Here are the density of states near the Fermi level and mean nearest-neighbour distance I calculated for 15 films that contain zirconium, using PBE as implemented in GPAW 26.7.0.

| crystal | crystal structure | film | DOS within 0.2 eV of the Fermi level (states/eV per atom) | mean nearest-neighbour distance (Å) |
|---|---|---|---|---|
| LuZrSb(100) | I4/mmm | 4.3 Å | 1.53 | 3.0307 |
| Zr9AlTl2(111) | – | 8 Å, Tl at the surface | 1.69 | 3.0063 |
| ZrSn2(010) | Fddd | 12.1 Å | 0.56 | 2.9722 |
| ZrHfZn2(110) | P4mm | 6.5 Å | 1.15 | 2.7765 |
| ZrGa3(100) | I4/mmm | 5.9 Å | 0.69 | 2.7603 |
| Zr9Si4As2(100) | – | 11 Å, As at the surface | 1.00 | 2.6773 |
| ZrTi2Si3(010) | – | 13 Å, Zr at the surface | 0.66 | 2.6417 |
| Zr3Si2(100) | P4/mbm | 7.1 Å | 1.12 | 2.6297 |
| Zr2Si3Ge(001) | C2/m | 22.3 Å | 0.23 | 2.5783 |
| ZrSi(010) | Pnma | 5.7 Å | 0.42 | 2.5534 |
| Zr3P2S(110) | – | 8 Å, P at the surface | 0.54 | 2.5090 |
| ZrNiGe2(100) | Pmn2_1 | 7.9 Å | 0.54 | 2.4996 |
| Zr2TiNiSi4(100) | – | 8 Å, Ni at the surface | 0.55 | 2.4706 |
| ZrTaC2(110) | P4/mmm | 6.9 Å | 0.29 | 2.2333 |
| ZrTi2N3(10-10) | P-3m1 | 10.7 Å | 0.48 | 2.0603 |

Of all the crystals in the table, LuZrSb(100) has the largest mean nearest-neighbour distance, at 3.0307 Å, while ZrTi2N3(10-10) has the smallest, at 2.0603 Å. The density of states near the Fermi level and the mean nearest-neighbour distance broadly go together here, so that a higher density of states near the Fermi level usually comes with a larger mean nearest-neighbour distance. Not every pair fits, though. Zr3Si2(100) has a density of states near the Fermi level of 1.12 states/eV per atom and ZrSn2(010) one of 0.56 states/eV per atom, so Zr3Si2(100) is the one with the higher density of states near the Fermi level, and still its mean nearest-neighbour distance of 2.6297 Å is smaller than the 2.9722 Å of ZrSn2(010).